## Computed density of states near the Fermi level and lattice parameter a across crystals of space group P3m1 that contain nitrogen

The table lists the density of states near the Fermi level and lattice parameter a of 11 crystals of space group P3m1 that contain nitrogen, calculated with PBE+D4 in CP2K. The mean atomic mass comes from the chemical formula, not from the calculations.

| crystal | DOS within 0.2 eV of the Fermi level (states/eV per atom) | mean atomic mass (u) | a (Å) |
|---|---|---|---|
| In2PN | 0.123 | 68.7 | 3.85 |
| AlIn2Sb2N | 0.207 | 85.7 | 4.15 |
| BAsPN | 0.269 | 32.7 | 3.11 |
| GaInSbN | 0.213 | 80.1 | 3.90 |
| Ga2PN | 0.081 | 46.1 | 3.52 |
| Ga4As3N | 0.085 | 64.7 | 3.83 |
| InBSbN | 0.134 | 65.3 | 3.62 |
| GaBSbN | 0.134 | 54.1 | 3.47 |
| Al2Ga2AsN3 | 0.175 | 38.8 | 3.28 |
| AlIn2AsN2 | 0.225 | 59.9 | 3.23 |
| AlInSbN | 0.223 | 69.4 | 3.90 |

In most pairs, the crystal with the larger lattice parameter a also has the higher mean atomic mass. Compare Ga2PN with AlIn2AsN2: the lattice parameter a is 3.52 Å against 3.23 Å, while the mean atomic mass is 46.1 u against 59.9 u, so Ga2PN has the lower mean atomic mass despite the larger lattice parameter a. A mean lattice parameter a of 3.36 Å holds for the 4 crystals that contain arsenic. The remaining ones average 3.77 Å.

Not all of these crystals are necessarily makeable, and calculations like these cannot tell. Some exist only on paper.